For 8 crystals that contain tellurium, the minimum direct gap and density shown below come from calculations with LDA, run in CP2K 2026.2.

| crystal | structure | minimum direct gap (eV) | density (g/cm³) |
|---|---|---|---|
| Mg4TeSe3 | R3m | 1.32 | 3.47 |
| Ga2TeS2 | I4_1md | 2.01 | 4.52 |
| MgTe2 | Pa-3 | 0.92 | 5.40 |
| Cd2TeS | P-4m2 | 0.36 | 5.56 |
| In4TeSe2S | R3m | 0.18 | 5.61 |
| GaInTeSe | P-6m2 | 0.24 | 5.62 |
| Ga2Te5 | I4/m | 0.74 | 6.16 |
| ScGe2SbTe5 | P3m1 | 0.29 | 6.30 |

ScGe2SbTe5 tops the list for density with 6.30 g/cm³, while Mg4TeSe3 comes last with 3.47 g/cm³. As a rule, the minimum direct gap falls as the density rises in this table. The tendency has exceptions, among them Ga2Te5 and In4TeSe2S. Although the density of Ga2Te5 is higher, at 6.16 g/cm³ against 5.61 g/cm³, its minimum direct gap is larger: 0.74 eV against 0.18 eV.